The work function and density of states near the Fermi level shown here for 7 films with (110) faces were obtained by calculation, with PBE+rVV10L as the method and VASP as the program. Before these calculations, the structures had been relaxed with a different method, PBEsol.

```
crystal	crystal structure	film	work function (eV)	DOS within 0.2 eV of the Fermi level (states/eV per atom)
Al2GaPt3(110)	–	13 Å, Ga at the surface	4.779	0.383
Al2Pt3Ge(110)	–	13 Å, Ge at the surface	4.580	0.389
TiIn(110)	P4/mmm	10.5 Å	4.176	0.995
AlPt(110)	–	13 Å, Al at the surface	4.833	0.357
MnAl2Pt3(110)	–	13 Å, Mn at the surface	4.747	0.488
WMo(110)	Cmme	7.7 Å	4.424	0.909
Au(110)	bcc	4.6 Å	5.430	0.330
```

The density of states near the Fermi level spans from 0.330 states/eV per atom for Au(110) up to 0.995 states/eV per atom for TiIn(110). On the whole, crystals with a larger work function have a lower density of states near the Fermi level, though there are exceptions. One exception is MnAl2Pt3(110) compared with Al2Pt3Ge(110). Although the work function of MnAl2Pt3(110) is larger, at 4.747 eV against 4.580 eV, its density of states near the Fermi level of 0.488 states/eV per atom is higher than the 0.389 states/eV per atom of Al2Pt3Ge(110).